### Films that contain germanium: band gap, electron affinity and ionisation energy

The table lists the band gap, electron affinity and ionisation energy of 10 films that contain germanium, as calculated with PBE+D3 in CP2K. The crystal structures had been relaxed with PBE before these calculations.

| crystal | crystal structure | film | band gap (eV) | electron affinity (eV) | ionisation energy (eV) |
|---|---|---|---|---|---|
| Ge3N4(0001) | P6_3/m | 4.7 Å | 0.3 | 5.754 | 6.1 |
| Si2GeC(110) | Pmc2_1 | 6.0 Å | 0.4 | 4.470 | 4.8 |
| Ge2SnN4(010) | P2_1/m | 6.4 Å | 0.6 | 5.529 | 6.1 |
| ZnGeO3(11-20) | R3c | 5.1 Å | 1.4 | 5.407 | 6.8 |
| GeO2(100) | Pbcn | 8.8 Å | 1.6 | 6.707 | 8.3 |
| Ge5Sn(11-20) | P3m1 | 4.2 Å, H-capped | 1.7 | 3.382 | 5.0 |
| GeSnO4(110) | I4_1md | 4.7 Å | 1.9 | 6.380 | 8.3 |
| Li4SiGeS6(010) | Cm | 5.9 Å | 2.4 | 3.430 | 5.8 |
| SiGeO4(001) | P2_1 | 21.4 Å | 2.6 | 5.528 | 8.2 |
| CsGeBr3(11-20) | R3m | 4.0 Å | 3.0 | 2.787 | 5.7 |

Ge2SnN4(010) and SiGeO4(001) are almost alike in electron affinity (5.529 eV, 5.528 eV) but clearly apart in ionisation energy (6.1 eV, 8.2 eV). In general, the ionisation energy is higher where the electron affinity is larger. An exception is found for Ge3N4(0001) and SiGeO4(001): the electron affinity of Ge3N4(0001) is larger (5.754 eV against 5.528 eV), yet its ionisation energy is lower (6.1 eV against 8.2 eV). The 4 crystals that contain oxygen have a mean ionisation energy of 7.9 eV, the others one of 5.6 eV.